Below are the effective hole mass and band gap of 7 crystals that contain titanium, as calculated using AM05 in VASP. Before these calculations, all structures had been relaxed using r2SCAN. Mean atomic masses are taken from the formulae rather than from the calculations.

```json
[
  {"crystal": "SrTiAl2O6", "structure": "I-42m", "mean atomic mass (u)": 28.5, "hole mass (mₑ)": 1.02, "band gap (eV)": 1.36},
  {"crystal": "Zr2TiPb3O9", "structure": "Amm2", "mean atomic mass (u)": 66.4, "hole mass (mₑ)": 0.57, "band gap (eV)": 2.63},
  {"crystal": "Ti2SnPb3O9", "structure": "Cm", "mean atomic mass (u)": 65.3, "hole mass (mₑ)": 0.65, "band gap (eV)": 2.33},
  {"crystal": "TiGeN2O", "structure": "Cc", "mean atomic mass (u)": 32.9, "hole mass (mₑ)": 1.86, "band gap (eV)": 2.57},
  {"crystal": "TiSi2GeO8", "structure": "C2", "mean atomic mass (u)": 25.4, "hole mass (mₑ)": 2.55, "band gap (eV)": 4.42},
  {"crystal": "ZrTiSnPb3O9", "structure": "Cm", "mean atomic mass (u)": 68.2, "hole mass (mₑ)": 0.72, "band gap (eV)": 2.61},
  {"crystal": "MgTiZnSnO6", "structure": "R3", "mean atomic mass (u)": 35.2, "hole mass (mₑ)": 1.49, "band gap (eV)": 2.81}
]
```

At the top of the range for effective hole mass is TiSi2GeO8, with 2.55 mₑ. At the bottom is Zr2TiPb3O9, with 0.57 mₑ. On the whole, crystals with a higher mean atomic mass have a smaller effective hole mass. Compare TiGeN2O with SrTiAl2O6: mean atomic mass 32.9 u against 28.5 u, effective hole mass 1.86 mₑ against 1.02 mₑ. Here the higher mean atomic mass comes with a larger effective hole mass, contrary to the tendency. The 3 crystals that contain lead have a mean effective hole mass of 0.65 mₑ, against 1.73 mₑ for the remainder.